**Calculated density and mean nearest-neighbour distance of crystals that contain iridium**

Set: 9 crystals that contain iridium. Quantities: density and mean nearest-neighbour distance. Source: r2SCAN calculations in GPAW. Mean atomic mass is a property of the formula, not an output of the calculations.

<table>
<tr><th>crystal</th><th>density (g/cm³)</th><th>mean atomic mass (u)</th><th>mean nearest-neighbour distance (Å)</th></tr>
<tr><td>NiIr2 (CdI2 type)</td><td>18.6</td><td>148</td><td>2.57</td></tr>
<tr><td>AgPt2IrMo4 (Pmm2)</td><td>14.6</td><td>134</td><td>2.74</td></tr>
<tr><td>LiIr2Sn (Heusler)</td><td>14.4</td><td>128</td><td>2.67</td></tr>
<tr><td>LiCoIrSi (F-43m)</td><td>10.6</td><td>72</td><td>2.44</td></tr>
<tr><td>LiGa2Ir (Heusler)</td><td>10.2</td><td>85</td><td>2.61</td></tr>
<tr><td>NiIrSi2 (Pmn2_1)</td><td>9.6</td><td>77</td><td>2.35</td></tr>
<tr><td>Al7Pt4Ir (P2/m)</td><td>9.4</td><td>97</td><td>2.49</td></tr>
<tr><td>IrP2 (P2_1/c)</td><td>9.2</td><td>85</td><td>2.26</td></tr>
<tr><td>Sr2TiIrO6 (P4/mmm)</td><td>7.0</td><td>51</td><td>2.11</td></tr>
</table>

Top of the range in density: NiIr2, 18.6 g/cm³. Bottom: Sr2TiIrO6, 7.0 g/cm³. A higher density usually goes with a larger mean nearest-neighbour distance in this table. The trend fails for NiIr2 against LiIr2Sn. Density: 18.6 g/cm³ and 14.4 g/cm³. Mean nearest-neighbour distance: 2.57 Å and 2.67 Å. The mean nearest-neighbour distance of NiIr2 is smaller despite the higher density.